# Films with (11-20) faces that contain carbon compared by ionisation energy, band gap and electron affinity

For 13 films with (11-20) faces that contain carbon, the ionisation energy, band gap and electron affinity were calculated with GPAW 26.7.0 at the HSE06@PBE level and are given in the table. Structural relaxation had been carried out beforehand with r2SCAN.

| crystal | crystal structure | film | ionisation energy (eV) | band gap (eV) | electron affinity (eV) |
|---|---|---|---|---|---|
| Na2PdC2(11-20) | P-3m1 | 4.5 Å | 3.874 | 2.02 | 1.9 |
| HfSiC2(11-20) | P3m1 | 8.4 Å | 4.180 | 1.98 | 2.2 |
| Rb2PtC2(11-20) | P-3m1 | 8.2 Å | 3.058 | 1.30 | 1.8 |
| K2PtC2(11-20) | P-3m1 | 10.4 Å | 2.979 | 1.45 | 1.5 |
| LiBC(11-20) | P6_3/mmc | 6.9 Å | 4.756 | 1.73 | 3.0 |
| BaMgC2O6(11-20) | R-3m | 5.0 Å | 7.856 | 5.76 | 2.1 |
| KSrCO3F(11-20) | P-6m2 | 13.1 Å | 6.856 | 5.33 | 1.5 |
| Na2PtC2(11-20) | P-3m1 | 4.5 Å | 3.518 | 1.55 | 2.0 |
| Cs2PtC2(11-20) | P-3m1 | 11.5 Å | 2.579 | 1.56 | 1.0 |
| Rb2PdC2(11-20) | P-3m1 | 10.7 Å | 3.192 | 2.01 | 1.2 |
| Al2CO(11-20) | P-6m2 | 8.6 Å | 5.728 | 3.29 | 2.4 |
| NaCNO(11-20) | R3m | 3.5 Å | 7.629 | 6.22 | 1.4 |
| SiC(11-20) | wurtzite | 7.7 Å, H-capped | 5.743 | 4.04 | 1.7 |

The band gap is largest for NaCNO(11-20) (6.22 eV) and smallest for Rb2PtC2(11-20) (1.30 eV). A higher ionisation energy usually goes together with a larger band gap in this table. The trend is broken by Rb2PtC2(11-20) and Cs2PtC2(11-20). With 3.058 eV, Rb2PtC2(11-20) has a higher ionisation energy than Cs2PtC2(11-20) with 2.579 eV, but the band gap of Rb2PtC2(11-20) (1.30 eV) is smaller than that of Cs2PtC2(11-20) (1.56 eV). LiBC(11-20) and Na2PdC2(11-20) also deviate from the trend: LiBC(11-20) has the higher ionisation energy (4.756 eV against 3.874 eV), but its band gap is smaller (1.73 eV against 2.02 eV).